Calculated transverse speed of sound and elastic constant C13 of crystals of three elements

Here you'll find 7 crystals of three elements. For each, the transverse speed of sound and elastic constant C13 were calculated with optB88-vdW in VASP.

| crystal | structure | transverse speed of sound (km/s) | C13 (GPa) |
|---|---|---|---|
| GaBP2 | P-4m2 | 4.7 | 64.5 |
| GeCO4 | I-4 | 3.1 | 59.6 |
| Sn2TeSe | R-3m | 2.2 | 34.8 |
| Pb3SeS2 | P-3m1 | 2.0 | 43.0 |
| CuPd2Sn | P4/mmm | 2.0 | 124.1 |
| Pb2TeSe | R-3m | 1.8 | 35.8 |
| AuPd2Sn | P4/mmm | 1.4 | 135.7 |

Sorting by elastic constant C13 doesn't bring the transverse speed of sound into any clear order here.